Take 10 point defects in crystals that contain antimony. Their change in volume per atom and distance to the site's neighbours, as listed below, were obtained from PBEsol calculations in VASP.

| crystal | crystal structure | defect | change in volume (%) | mean distance to neighbours (Å) |
|---|---|---|---|---|
| Al2B3Sb5 | Imm2 | 20% Te | 0.37 | 2.31 |
| AlGa2In2Sb5 | Imm2 | Cd-doped, cell of 30 atoms | 0.63 | 2.77 |
| Bi3Sb | R3m | 14.3% Ge, +1.5% biaxial strain in the (0001) plane | −0.23 | 3.08 |
| Ga4SbAs2P | P3m1 | C-doped, cell of 32 atoms | −3.47 | 2.07 |
| Ga2SbAs | P3m1 | Se-doped, cell of 36 atoms | 0.87 | 2.61 |
| SrHfSb2 | R-3m | Si-doped, cell of 28 atoms | −1.16 | 2.94 |
| GaInSb2 | P3m1 | 25% Te | 2.83 | 2.76 |
| ScPdSb | Imm2 | Cu-doped, +0.75% biaxial strain in the (110) plane, cell of 24 atoms | −0.43 | 2.71 |
| AlInSbP | P-4m2 | S-doped, cell of 32 atoms | 0.24 | 2.50 |
| Al2SbAs | P-4m2 | 12.5% Hg | 1.63 | 2.68 |

For these crystals, the change in volume per atom and the distance to the site's neighbours show no clear link. Bi3Sb with 14.3% Ge has the largest distance to the site's neighbours here, 3.08 Å. C-doped Ga4SbAs2P has the smallest, 2.07 Å. Take the 3 crystals that contain arsenic as one group. Their distance to the site's neighbours averages 2.45 Å. Everything else averages 2.72 Å.